### Computed band gap and density of crystals of space group Cm that contain antimony

The band gap and density in the following table are calculated values. They were obtained with r2SCAN in VASP for 7 crystals of space group Cm that contain antimony.

| crystal | band gap (eV) | density (g/cm³) |
|---|---|---|
| Al2In4Sb3P3 | 0.32 | 4.78 |
| AlGa2BSb4 | 0.17 | 5.28 |
| AlGa5Sb6 | 0.42 | 5.28 |
| In6SbAs3P2 | 0.19 | 5.32 |
| In8SbAs6P | 0.00 | 5.45 |
| GaIn5SbAs5 | 0.00 | 5.53 |
| MgGe2SnSb4 | 0.00 | 6.04 |

As a tendency, a crystal with a larger band gap has a lower density. Not every pair fits. Take AlGa5Sb6 (band gap 0.42 eV, density 5.28 g/cm³) and Al2In4Sb3P3 (band gap 0.32 eV, density 4.78 g/cm³): AlGa5Sb6 has the larger band gap, yet its density is higher. If you split the table into the 3 crystals that contain aluminium and the rest, the mean band gap is 0.30 eV for the first group and 0.05 eV for the second.

Calculations of this kind do not tell us whether all of these crystals can be made. Some of them exist only on paper.